For 14 crystals that contain titanium, band gap and effective electron mass were calculated with GLLB-SC using GPAW and are tabulated below. The structures used here were relaxed with PBE in advance.

| crystal | structure | band gap (eV) | electron mass (mₑ) |
|---|---|---|---|
| TiHgN2 | P3m1 | 1.9 | 0.45 |
| BaTiO3 | cubic perovskite | 3.6 | 0.80 |
| Ti3Bi4O12 | C2/m | 3.8 | 0.83 |
| BaTiO3 | P4mm | 3.7 | 0.86 |
| HfTi3O8 | Cm | 4.0 | 0.91 |
| BaTiO3 | Amm2 | 4.4 | 1.01 |
| TiSnO4 | Pnc2 | 5.1 | 1.11 |
| TiO2 | Fd-3m | 5.6 | 1.18 |
| NaLi2TiCuSe4 | P-42m | 2.8 | 1.32 |
| TiO2 | P6_222 | 5.7 | 1.43 |
| TiO2 | P3_121 | 5.7 | 1.44 |
| BaTiO3 | R3m | 4.6 | 1.60 |
| ZrTi2GeO8 | P2 | 4.9 | 1.62 |
| TiO2 | Pbcn | 4.7 | 2.11 |

Of all entries, TiO2 (Pbcn) has the largest effective electron mass and TiHgN2 the smallest effective electron mass, at 2.11 mₑ and 0.45 mₑ. Where the band gap is larger, the effective electron mass is mostly larger as well. HfTi3O8 is an exception: its band gap is larger than that of NaLi2TiCuSe4 (4.0 eV against 2.8 eV), yet its effective electron mass is smaller (0.91 mₑ against 1.32 mₑ).